Calculations with LDA in GPAW give the density and mean nearest-neighbour distance of 13 crystals that contain yttrium, collected in the table below. No calculation was needed for the mean atomic mass, which the formula determines.

\begin{tabular}{lrrr}
\hline
crystal & density (g/cm³) & mean nearest-neighbour distance (Å) & mean atomic mass (u) \\
\hline
YAu (CsCl type) & 10.94 & 3.0430 & 142.9 \\
YRu3B2 (P6/mmm) & 9.12 & 2.2918 & 69.0 \\
YScB4 (Pmmm) & 4.63 & 2.0526 & 29.5 \\
YNi2Si2 (I4/mmm) & 6.14 & 2.4073 & 52.5 \\
CeYAl4 (F-43m) & 4.75 & 2.9007 & 56.2 \\
YNiBi (half-Heusler) & 9.40 & 2.7346 & 118.9 \\
Y6SiPbC2 (P4/mmm) & 6.13 & 2.5656 & 79.3 \\
YRh3C (Pm-3m) & 9.88 & 2.2188 & 81.9 \\
Y4O (Pm-3m) & 5.53 & 2.6063 & 74.3 \\
Y2Si2O7 (C2/m) & 4.13 & 1.7383 & 31.5 \\
LaY (WC type) & 6.04 & 3.5200 & 113.9 \\
YScBN3 (Imm2) & 4.60 & 1.8987 & 31.1 \\
YScPt2Sb2 (P-4m2) & 9.89 & 2.7409 & 127.9 \\
\hline
\end{tabular}

As a rule, mean atomic mass and mean nearest-neighbour distance rise together in this table. Not every pair fits. With a mean atomic mass of 81.9 u, YRh3C is ahead of CeYAl4 at 56.2 u, but its mean nearest-neighbour distance of 2.2188 Å is smaller than the 2.9007 Å of CeYAl4. Likewise, the mean atomic mass of Y2Si2O7 is higher than that of YScB4, 31.5 u compared with 29.5 u, and still its mean nearest-neighbour distance is smaller: 1.7383 Å for Y2Si2O7, 2.0526 Å for YScB4. LaY tops the list for mean nearest-neighbour distance with 3.5200 Å, while Y2Si2O7 comes last with 1.7383 Å.